The table contains 15 crystals of space group P-3m1 together with their densities of states near the Fermi level, which were calculated with WC in FLEUR MaX-R8.1. The atomic positions and cell shapes came from an earlier relaxation with PBE. The column with the mean atomic mass was added from the formulas and was not an output of the calculations.

| crystal | DOS within 0.2 eV of the Fermi level (states/eV per atom) | mean atomic mass (u) |
|---|---|---|
| Al3Ni2 | 0.27 | 39.7 |
| Al3Cu2 | 0.28 | 41.6 |
| Ti3TaN4 | 0.63 | 47.6 |
| Ni3RuSi2 | 0.59 | 55.6 |
| Al3CoRu2 | 0.70 | 57.0 |
| Al3Ag2 | 0.36 | 59.3 |
| LaAl2Ga2 | 0.50 | 66.5 |
| LaAl2Ge2 | 0.37 | 67.6 |
| CoPt2Si6 | 0.19 | 68.6 |
| Ni3IrSi2 | 0.41 | 70.7 |
| Hf2TiN3 | 0.35 | 74.5 |
| Al3Pt2 | 0.18 | 94.2 |
| ZnIr2Si2 | 0.31 | 101.2 |
| NaLiHg2Te2 | 0.42 | 114.4 |
| AuPdSn2 | 0.38 | 135.2 |

At the top end, the density of states near the Fermi level of Al3CoRu2 was 0.70 states/eV per atom. At the bottom end was Al3Pt2, with a density of states near the Fermi level of 0.18 states/eV per atom. The mean atomic mass and the density of states near the Fermi level did not appear to be related in any clear way.